We calculated the maximum atomic spin moment and maximum gap near the Fermi level for 7 point defects in crystals that contain titanium using revPBE in SIESTA 5.4.2, and the results are gathered in the table. Be aware that the structures were not relaxed with the same method. The relaxation was done earlier with PBEsol.

| crystal | crystal structure | defect | max. spin moment of an atom (μB) | max. gap near the Fermi level (eV) |
|---|---|---|---|---|
| SrTiO3 | cubic perovskite | 4.17% N | 0.616 | 1.24 |
| BaSrTi2O6 | Cm | Ti vacancy (site 1 of 2), cell of 29 atoms | 0.688 | 1.71 |
| TiO2 | P4_2/mnm | Ti vacancy, cell of 23 atoms | 0.748 | 1.72 |
| Sr2HfTiO6 | I4/m | 8.33% N | 0.601 | 1.95 |
| ZrTiO4 | I-4m2 | In-doped, cell of 30 atoms | 0.186 | 2.73 |
| SrTiGeO5 | P2_1/c | Ga-doped, cell of 32 atoms | 0.244 | 2.80 |
| ZrHf2TiO8 | Pm | Ta-doped, cell of 24 atoms | 0.517 | 3.17 |

The maximum gap near the Fermi level mostly runs against the maximum atomic spin moment. Crystals whose maximum atomic spin moment is larger generally show a smaller maximum gap near the Fermi level. The trend does not hold for the Ti vacancy in TiO2 compared with SrTiO3 with 4.17% N. Although the Ti vacancy in TiO2 has the larger maximum atomic spin moment, 0.748 μB against 0.616 μB, its maximum gap near the Fermi level of 1.72 eV is larger than the 1.24 eV of SrTiO3 with 4.17% N. The maximum atomic spin moment spans a range from 0.186 μB for In-doped ZrTiO4 up to 0.748 μB for the Ti vacancy in TiO2, which mark the smallest and largest values in the set.